### Table: volume per atom and band gap of crystals that contain aluminium

For 15 crystals that contain aluminium, the table lists volume per atom and band gap. These are calculated values, obtained with PBEsol+D3(BJ) in the unnamed code. I worked out the mean atomic mass from each formula, so it isn't a product of the calculations.

<table>
<tr><th>crystal</th><th>structure</th><th>volume per atom (Å³)</th><th>band gap (eV)</th><th>mean atomic mass (u)</th></tr>
<tr><td>AlGaAg2S4</td><td>I-4</td><td>20.211</td><td>1.472</td><td>55</td></tr>
<tr><td>AlAgS2</td><td>I-42d</td><td>20.090</td><td>1.916</td><td>50</td></tr>
<tr><td>CaAl2</td><td>cubic Laves</td><td>20.018</td><td>0.000</td><td>31</td></tr>
<tr><td>AlAuS2</td><td>P6_3/mmc</td><td>18.382</td><td>1.266</td><td>72</td></tr>
<tr><td>LuAl2</td><td>cubic Laves</td><td>18.129</td><td>0.000</td><td>76</td></tr>
<tr><td>AlB3P2N2</td><td>Pmm2</td><td>12.133</td><td>0.570</td><td>19</td></tr>
<tr><td>ScAl2Ag3O6</td><td>C2/m</td><td>11.482</td><td>1.719</td><td>43</td></tr>
<tr><td>AlAgO2</td><td>R-3m</td><td>10.721</td><td>1.565</td><td>42</td></tr>
<tr><td>AlGaIn2O6</td><td>R3</td><td>10.701</td><td>2.182</td><td>42</td></tr>
<tr><td>AlInO3</td><td>R32</td><td>10.413</td><td>2.611</td><td>38</td></tr>
<tr><td>ZnAlGaO4</td><td>R3m</td><td>10.167</td><td>1.986</td><td>32</td></tr>
<tr><td>AlCuO2</td><td>P6_3/mmc</td><td>9.696</td><td>2.044</td><td>31</td></tr>
<tr><td>Al2O3</td><td>C2/m</td><td>9.276</td><td>4.679</td><td>20</td></tr>
<tr><td>Al2O3</td><td>R-3</td><td>8.842</td><td>5.995</td><td>20</td></tr>
<tr><td>Al2O3</td><td>R-3c</td><td>8.433</td><td>6.213</td><td>20</td></tr>
</table>

On the whole, crystals with a larger volume per atom have a smaller band gap, though not without exceptions. AlAgS2 has a larger volume per atom than AlB3P2N2 (20.090 Å³ against 12.133 Å³), but its band gap, 1.916 eV, is larger than that of AlB3P2N2, 0.570 eV. Split the table into the 9 crystals that contain oxygen and the rest, and the mean volume per atom is 9.970 Å³ in the first group and 18.160 Å³ in the second. The volume per atom is largest for AlGaAg2S4, at 20.211 Å³, and smallest for Al2O3 (R-3c), at 8.433 Å³.

Measured band gaps are usually larger than those calculated with PBEsol+D3(BJ).